Crystals of space group P2/m: effective hole mass, density and lattice parameter c

Here we list 8 crystals of space group P2/m together with their effective hole mass, density and lattice parameter c. The values are results of WC calculations that we run in SIESTA 5.4.2.

| crystal | hole mass (mₑ) | density (g/cm³) | c (Å) |
|---|---|---|---|
| YAl2InN4 | 0.5 | 5.93 | 5.47 |
| InCdS2Cl | 1.0 | 4.62 | 7.78 |
| YSc2InN4 | 0.4 | 5.84 | 5.71 |
| AlCdS2Cl | 1.1 | 3.55 | 7.67 |
| YScAlInN4 | 0.8 | 5.89 | 5.62 |
| Cu7AuO4 | 0.3 | 7.51 | 6.50 |
| LiCu7O4 | 0.5 | 5.75 | 6.11 |
| Li7AgO4 | 2.3 | 2.40 | 5.68 |

At the top of the range for effective hole mass stands Li7AgO4 with 2.3 mₑ. At the bottom stands Cu7AuO4 with 0.3 mₑ. In most cases, a higher density goes together with a smaller effective hole mass. Compare YAl2InN4 with YSc2InN4: YAl2InN4 has the higher density, 5.93 g/cm³ against 5.84 g/cm³, while its effective hole mass of 0.5 mₑ is larger than the 0.4 mₑ of YSc2InN4. These results say nothing about whether every crystal here can actually be made. Some exist only on paper.